For 8 crystals with the cubic perovskite structure that contain oxygen, the elastic constant C11, Young's modulus, density of states near the Fermi level and lattice parameter a were calculated with PBE using CP2K 2026.2, and the results are collected below.

\begin{tabular}{lrrrr}
\hline
crystal & C11 (GPa) & Young's modulus (GPa) & DOS within 0.2 eV of the Fermi level (states/eV per atom) & a (Å) \\
\hline
CuWO3 & 444.2 & 118.80 & 0.24 & 3.88 \\
AgWO3 & 421.2 & 175.99 & 0.23 & 3.92 \\
BaVO3 & 247.3 & 250.34 & 0.38 & 3.98 \\
CaTaO3 & 390.3 & 170.98 & 0.23 & 4.00 \\
CaNbO3 & 359.8 & 179.86 & 0.24 & 4.03 \\
BaRuO3 & 260.9 & 216.49 & 0.45 & 4.07 \\
BaMoO3 & 295.0 & 229.32 & 0.40 & 4.09 \\
BaNbO3 & 310.6 & 232.49 & 0.25 & 4.15 \\
\hline
\end{tabular}

The Young's modulus ranges from 118.80 GPa for CuWO3 up to 250.34 GPa for BaVO3. In general, where the Young's modulus is higher, the elastic constant C11 is lower, with some exceptions. It does not hold for BaNbO3 and BaRuO3. Here the crystal with the higher Young's modulus, BaNbO3 (232.49 GPa against 216.49 GPa), is also the one whose elastic constant C11 is higher (310.6 GPa against 260.9 GPa).